Listed below are 13 crystals of four elements together with their volume per atom, formation energy and net spin moment per atom outside the frozen 4f shells, as calculated with PBE using VASP.

| crystal | structure | volume per atom (Å³) | formation energy (eV/atom) | net moment per atom, without frozen 4f (μB) |
|---|---|---|---|---|
| Pr5Mn19B2C4 | P6/mmm | 13.15 | 0.072 | 1.0 |
| NdMn2AlSn | P4/nmm | 21.31 | −0.041 | 0.0 |
| Nd3Fe6Rh3Si5 | P-62m | 14.55 | −0.343 | 0.0 |
| Nd3Al8GaCo3 | Pm-3m | 17.91 | −0.404 | 0.0 |
| Tm2Fe3RuGe4 | P-4m2 | 16.35 | −0.470 | 0.0 |
| TbFe2RhGe2 | Cmmm | 15.75 | −0.476 | 0.4 |
| TmMn3Pt8Si4 | R3m | 15.46 | −0.521 | 0.3 |
| HoSc3V4Si4 | Pm | 17.16 | −0.547 | 0.0 |
| Tm7InNi4Ge12 | P4/m | 18.55 | −0.667 | 0.0 |
| Er4InCo2Ge4 | C2/m | 19.50 | −0.719 | 0.0 |
| CsHoCoSe3 | Cmcm | 30.23 | −1.425 | 0.0 |
| PrDy3CoS7 | Cm | 22.45 | −1.938 | 0.2 |
| Tm4FeSeS6 | Cm | 21.31 | −1.957 | 0.0 |

For most pairs of crystals, the one with the higher formation energy has the smaller volume per atom. NdMn2AlSn and TmMn3Pt8Si4 run against this tendency. NdMn2AlSn has the higher formation energy of the two (−0.041 eV/atom and −0.521 eV/atom), while its volume per atom is larger (21.31 Å³ and 15.46 Å³).